**Calculated electron affinity and minimum direct gap of films with (10-10) faces**

Here we look at 12 films with (10-10) faces. Their electron affinity and minimum direct gap, as listed below, are results of calculations with HSE06, performed in the unnamed plane-wave code. The geometry of each crystal was fixed in advance by a relaxation with PBEsol.

```json
[
  {"crystal": "ZnSnF6(10-10)", "crystal structure": "R-3", "film": "7.6 Å", "electron affinity (eV)": 5.766, "minimum direct gap (eV)": 4.3},
  {"crystal": "CdO(10-10)", "crystal structure": "wurtzite", "film": "15.7 Å", "electron affinity (eV)": 5.195, "minimum direct gap (eV)": 1.2},
  {"crystal": "In6PN5(10-10)", "crystal structure": "P31m", "film": "5.5 Å", "electron affinity (eV)": 4.027, "minimum direct gap (eV)": 1.5},
  {"crystal": "Al2Ga3InSb6(10-10)", "crystal structure": "P31m", "film": "19.7 Å", "electron affinity (eV)": 3.726, "minimum direct gap (eV)": 1.2},
  {"crystal": "Al4As3P(10-10)", "crystal structure": "–", "film": "14 Å, P at the surface", "electron affinity (eV)": 3.719, "minimum direct gap (eV)": 2.4},
  {"crystal": "AlAs(10-10)", "crystal structure": "–", "film": "14 Å, As at the surface", "electron affinity (eV)": 3.695, "minimum direct gap (eV)": 2.3},
  {"crystal": "Al4SbAs3(10-10)", "crystal structure": "–", "film": "14 Å, Sb at the surface", "electron affinity (eV)": 3.611, "minimum direct gap (eV)": 1.4},
  {"crystal": "Al4As3N(10-10)", "crystal structure": "–", "film": "14 Å, N at the surface", "electron affinity (eV)": 3.509, "minimum direct gap (eV)": 1.6},
  {"crystal": "Sr3P2(10-10)", "crystal structure": "P-3m1", "film": "17.6 Å", "electron affinity (eV)": 3.237, "minimum direct gap (eV)": 0.5},
  {"crystal": "Sc2InN3(10-10)", "crystal structure": "P-3m1", "film": "14.0 Å", "electron affinity (eV)": 3.177, "minimum direct gap (eV)": 0.9},
  {"crystal": "ScGaN2(10-10)", "crystal structure": "R-3m", "film": "5.4 Å", "electron affinity (eV)": 2.150, "minimum direct gap (eV)": 1.8},
  {"crystal": "SiC(10-10)", "crystal structure": "wurtzite", "film": "16.0 Å, H-capped", "electron affinity (eV)": 2.075, "minimum direct gap (eV)": 3.9}
]
```

We find no clear connection between electron affinity and minimum direct gap among these crystals. Among these crystals, the minimum direct gap is largest for ZnSnF6(10-10) and smallest for Sr3P2(10-10), with values of 4.3 eV and 0.5 eV respectively.